Calculated volume per atom and density for crystals of three elements

For 15 crystals of three elements we computed the volume per atom and density with PBEsol in GPAW, and the results are collected in the table. The mean atomic mass is not a calculated property here. It is taken straight from the composition given by the formula.

| crystal | mean atomic mass (u) | volume per atom (Å³) | density (g/cm³) |
|---|---|---|---|
| WMo2N3 (C2/m) | 70 | 9.82 | 11.78 |
| ZrVN2 (P3m1) | 43 | 10.11 | 6.99 |
| ScAl3O6 (Cm) | 22 | 10.36 | 3.56 |
| AlCu6Ge (Pmm2) | 60 | 12.21 | 8.18 |
| Ta4BC (I422) | 124 | 13.04 | 15.84 |
| Al4Ni2W3 (C222) | 86 | 14.07 | 10.19 |
| AlB2P3 (I-4m2) | 24 | 14.23 | 2.75 |
| Pd5RuGe3 (Amm2) | 95 | 14.75 | 10.65 |
| LiZn3Ag4 (Im-3m) | 79 | 14.99 | 8.78 |
| Ta2ZnSi (Pmmm) | 114 | 15.35 | 12.32 |
| CaBe2Sb2 (P-3m1) | 60 | 21.53 | 4.65 |
| TaNbS5 (Pm) | 62 | 23.87 | 4.32 |
| SiGeSn (Ima2) | 73 | 25.25 | 4.81 |
| SrInGe (Pnma) | 92 | 26.17 | 5.82 |
| Tl5CuSe8 (P-42m) | 123 | 28.21 | 7.22 |

A higher density is usually found in the crystals with a higher mean atomic mass, although not in every case. An example that breaks the trend is Tl5CuSe8, which has a higher mean atomic mass than WMo2N3 (123 u and 70 u) but a density that is lower (7.22 g/cm³ and 11.78 g/cm³). The atoms of Tl5CuSe8 occupy 28.21 Å³ each on average, against 9.82 Å³ for WMo2N3. That extra room is enough to make Tl5CuSe8 less dense, despite its heavier atoms. With nearly equal mean atomic mass (124 u and 123 u), Ta4BC and Tl5CuSe8 still end up with quite different values of the density, 15.84 g/cm³ and 7.22 g/cm³.